Oxygen vacancies: maximum atomic spin moment and maximum gap near the Fermi level

The table below lists the maximum atomic spin moment and maximum gap near the Fermi level of 9 oxygen vacancies, all calculated with r2SCAN in the unnamed plane-wave code. The atomic positions and cell shapes come from an earlier relaxation with PBE.

| crystal | crystal structure | defect | max. spin moment of an atom (μB) | max. gap near the Fermi level (eV) |
|---|---|---|---|---|
| Ba2SrTi3O9 | Pmm2 | O vacancy (site 1 of 6), cell of 29 atoms | 0.21 | 2.07 |
| ZrTi3O8 | C222 | O vacancy (site 1 of 3), cell of 35 atoms | 0.22 | 2.97 |
| TiO2 | Pnnm | O vacancy, +1.5% biaxial strain in the (100) plane, cell of 47 atoms | 0.25 | 2.18 |
| V2ZnO6 | C2 | O vacancy (site 2 of 3), cell of 35 atoms | 0.65 | 1.45 |
| BiVO4 | Pbcn | O vacancy (2-fold site), cell of 47 atoms | 0.71 | 1.95 |
| KBa3Ru2O9 | P6_3/mmc | O vacancy (6-fold site), cell of 29 atoms | 1.27 | 0.21 |
| FeAgMo2O8 | P2 | O vacancy (site 1 of 4), cell of 23 atoms | 3.55 | 0.75 |
| FeAgC2O6 | R-3 | O vacancy, cell of 29 atoms | 3.58 | 1.05 |
| MnO | R-3m | O vacancy, +4.5% biaxial strain in the (0001) plane, cell of 31 atoms | 4.22 | 0.98 |

- In most of the table, the maximum atomic spin moment falls as the maximum gap near the Fermi level rises, so that a larger maximum gap near the Fermi level tends to come with a smaller maximum atomic spin moment.
- The O vacancy in FeAgC2O6 and the O vacancy in KBa3Ru2O9 go against the tendency. Although the maximum gap near the Fermi level of the O vacancy in FeAgC2O6 is larger (1.05 eV versus 0.21 eV), its maximum atomic spin moment is larger than that of the O vacancy in KBa3Ru2O9 (3.58 μB versus 1.27 μB).
- Of the crystals in the table, 3 contain titanium. Their mean maximum atomic spin moment is 0.23 μB, while that of the others is 2.33 μB.